Crystals of space group P3m1: calculated Debye temperature, maximum zone-centre phonon frequency without LO shift and elastic constant C13

The table below lists the calculated Debye temperature, maximum zone-centre phonon frequency without LO shift and elastic constant C13 of 9 crystals of space group P3m1. All values were obtained with PBEsol in the unnamed plane-wave code.

```
crystal,elastic Debye temperature (K),"max. phonon at Γ, no LO shift (cm⁻¹)",C13 (GPa)
TaWMoAs3,406,291.8,166.38
ZrAl2W3C2,461,678.5,147.90
InCuAu2,159,209.1,115.79
WGeC2,458,687.8,113.71
Cd2HgS3,197,290.1,43.92
Mg2Cd4SeS5,235,369.2,40.88
Hg4Se3S,148,245.6,38.03
MgZn5Te5S,218,313.3,29.64
Ga6Sb3As2P,295,344.1,29.37
```

There is a broad tendency for the maximum zone-centre phonon frequency without LO shift to be higher in crystals whose Debye temperature is higher. Compare TaWMoAs3 with Mg2Cd4SeS5. The Debye temperature is higher for TaWMoAs3 (406 K against 235 K), but the maximum zone-centre phonon frequency without LO shift of TaWMoAs3 is lower (291.8 cm⁻¹ against 369.2 cm⁻¹). The mean maximum zone-centre phonon frequency without LO shift is 552.7 cm⁻¹ among the 3 crystals that contain tungsten and 295.2 cm⁻¹ among the rest. Calculations of this kind do not show whether all of these crystals can be made, and some of them exist only on paper.